Crystals that contain tantalum and their density and mean nearest-neighbour distance

The table below lists the density and mean nearest-neighbour distance of 9 crystals that contain tantalum, calculated with PET-OMat-S in UPET. The mean atomic mass column needs no calculation of the crystal. The formula fixes it.

| crystal | mean atomic mass (u) | density (g/cm³) | mean nearest-neighbour distance (Å) |
|---|---|---|---|
| TiTaV2O8 (P2/m) | 38.2 | 5.8 | 1.9715 |
| TaNb5C5 (Cm) | 64.1 | 8.6 | 2.1560 |
| TaNbN2 (Pmm2) | 75.5 | 11.4 | 2.2304 |
| ScTaS2 (P-6m2) | 72.5 | 6.0 | 2.5110 |
| TaMoSi3Ge (P4mm) | 72.3 | 8.2 | 2.6523 |
| HfTaSi2 (Pmmm) | 103.9 | 10.3 | 2.6583 |
| TaRe2 (CdI2 type) | 184.5 | 19.1 | 2.7246 |
| Zr3Ta3Sb4 (Amm2) | 130.4 | 10.1 | 2.8809 |
| TaAg3 (Cu3Au type) | 126.1 | 11.5 | 2.9517 |

In most cases a crystal with a higher mean atomic mass than another also has a higher density. One pair that goes against it is ScTaS2 (mean atomic mass 72.5 u, density 6.0 g/cm³) and TaNb5C5 (mean atomic mass 64.1 u, density 8.6 g/cm³). ScTaS2 has the higher mean atomic mass, yet its density is lower. Although the atoms of ScTaS2 are heavier than those of TaNb5C5, it is the less dense of the two, because its volume per atom of 20.05 Å³ is larger than the 12.38 Å³ of TaNb5C5. Likewise, Zr3Ta3Sb4 has a higher mean atomic mass than TaNbN2 (130.4 u and 75.5 u), while its density is lower (10.1 g/cm³ and 11.4 g/cm³). Zr3Ta3Sb4 has heavier atoms, yet it is less dense than TaNbN2. The reason is that its atoms take up more room, 21.48 Å³ against 11.03 Å³ per atom, and density is mean atomic mass over volume per atom.